# Calculated change in volume per atom and distance to the site's neighbours of point defects in crystals that contain sulfur

For 10 point defects in crystals that contain sulfur, the change in volume per atom and distance to the site's neighbours were calculated with PBEsol, using the unnamed code, and are summarised in the table.

```
crystal      crystal structure                                              defect  change in volume (%)  mean distance to neighbours (Å)
ZnS                     P6_3mc                          Ge-doped, cell of 48 atoms                   0.7                           2.4332
CsCrS2                    R-3m                          Br-doped, cell of 28 atoms                   2.0                           2.6830
Ba2CuHgS4               P4/mmm                           P-doped, cell of 32 atoms                  -1.6                           2.3307
Ag3AsS4                 Pmn2_1                          Se-doped, cell of 32 atoms                   0.8                           2.5483
GaCuS2                   I-42d                                              10% Hg                   1.3                           2.4970
PbS                  rock salt                                             3.7% Ir                  -1.7                           2.4231
Sn3Pb3Se5S                P3m1                          Bi-doped, cell of 48 atoms                   1.0                           2.9127
PtS                   P4_2/mmc  2.78% As, −0.75% biaxial strain in the (001) plane                   0.4                           2.3651
Co2NiS4                 spinel                                            6.25% As                   0.7                           2.3373
Zn5Cd2Se2S5                R3m                                              25% Sb                   1.2                           2.6655
```

For Br-doped CsCrS2, a change in volume per atom of 2.0 % is obtained, the largest in the table. The smallest, -1.7 %, is obtained for PbS with 3.7% Ir. A larger distance to the site's neighbours mostly goes with a larger change in volume per atom.

One departure from this is found for PbS with 3.7% Ir compared with Co2NiS4 with 6.25% As. The distance to the site's neighbours is larger for PbS with 3.7% Ir (2.4231 Å against 2.3373 Å), but the change in volume per atom is smaller (-1.7 % against 0.7 %). A further exception is found for Bi-doped Sn3Pb3Se5S and GaCuS2 with 10% Hg: Bi-doped Sn3Pb3Se5S has the larger distance to the site's neighbours (2.9127 Å against 2.4970 Å), yet its change in volume per atom is smaller (1.0 % against 1.3 %).